**Crystals that contain rhodium: minimum optical phonon frequency, transverse speed of sound, Young's modulus and effective electron mass**

For this exercise, 7 crystals that contain rhodium were calculated with PBEsol in VASP, and the table gives their minimum optical phonon frequency, transverse speed of sound, Young's modulus and effective electron mass.

| crystal | structure | min. optical phonon at Γ (cm⁻¹) | transverse speed of sound (km/s) | Young's modulus (GPa) | electron mass (mₑ) |
|---|---|---|---|---|---|
| Rb2NaRhF6 | Fm-3m | 67.38 | 2.4 | 63 | 1.84 |
| K2NaRhF6 | Fm-3m | -59.95 | 2.6 | 62 | 1.82 |
| NaTl2RhF6 | Fm-3m | 38.14 | 1.7 | 54 | 0.84 |
| TiRhAs | half-Heusler | 220.77 | 2.8 | 161 | 0.59 |
| MgRh2O4 | spinel | 173.85 | 2.8 | 139 | 0.57 |
| ZrRhAs | half-Heusler | 195.48 | 2.8 | 168 | 0.31 |
| NbRhGe | half-Heusler | 202.93 | 2.9 | 199 | 0.20 |

Looking down the Young's modulus column, the largest value belongs to NbRhGe (199 GPa) and the smallest to NaTl2RhF6 (54 GPa). If we order the crystals by transverse speed of sound, the Young's modulus mostly increases along the list as well. Check K2NaRhF6 and Rb2NaRhF6 for yourself. K2NaRhF6 has the higher transverse speed of sound (2.6 km/s, against 2.4 km/s for Rb2NaRhF6), yet its Young's modulus (62 GPa) is lower than that of Rb2NaRhF6 (63 GPa). Of the crystals in the table, 3 contain sodium. Their mean Young's modulus is 60 GPa, compared with 167 GPa for all the others. Look at the phonon frequencies listed in the table. Any value printed with a minus sign is really an imaginary frequency, and its presence means the structure is not stable in the form given. Calculations of this kind do not tell us whether all of these crystals can be made. Some of them exist only on paper.